**Maximum gap near the Fermi level and maximum atomic spin moment of point defects in crystals that contain germanium**

Here we look at 8 point defects in crystals that contain germanium. For each of them the table gives the maximum gap near the Fermi level and maximum atomic spin moment, calculated with HSEsol in the unnamed plane-wave code. The crystal structures were relaxed beforehand with PBEsol, a different method from the one used for these values.

| crystal | crystal structure | defect | max. gap near the Fermi level (eV) | max. spin moment of an atom (μB) |
|---|---|---|---|---|
| Li4Cd2SiGeO8 | Pm | Li vacancy (site 1 of 2), cell of 31 atoms | 3.7 | 0.4 |
| ZrHfTiGeO8 | I-4 | Nb-doped, cell of 48 atoms | 2.9 | 0.6 |
| Mg4Si2GeSnN8 | P1 | Mg vacancy (site 2 of 4), cell of 31 atoms | 2.4 | 0.5 |
| YNbGe2O8 | I-4 | Ge vacancy (site 2 of 2), cell of 23 atoms | 1.8 | 0.7 |
| SiGe5N8 | Cc | Ge vacancy (site 3 of 5), cell of 27 atoms | 1.7 | 0.7 |
| SiGeSn2O8 | P2/m | Sn vacancy, cell of 47 atoms | 1.7 | 0.7 |
| GeSn3O8 | Cmmm | Sn vacancy (site 1 of 2), cell of 47 atoms | 1.6 | 0.6 |
| TiPtGe | half-Heusler | Ti-on-Pt antisite, cell of 48 atoms | 0.4 | 1.1 |

Crystals with a larger maximum atomic spin moment tend to have a smaller maximum gap near the Fermi level. The Ge vacancy in YNbGe2O8 and the Sn vacancy in GeSn3O8 are one example that goes against this tendency. The Ge vacancy in YNbGe2O8 has the larger maximum atomic spin moment (0.7 μB against 0.6 μB), but its maximum gap near the Fermi level is larger: 1.8 eV against 1.6 eV.

The maximum atomic spin moment of the Ti-on-Pt antisite in TiPtGe, 1.1 μB, is the largest in the table, while that of the Li vacancy in Li4Cd2SiGeO8, 0.4 μB, is the smallest. The mean maximum atomic spin moment is 0.6 μB for the 4 crystals that contain silicon, and 0.8 μB for those that do not.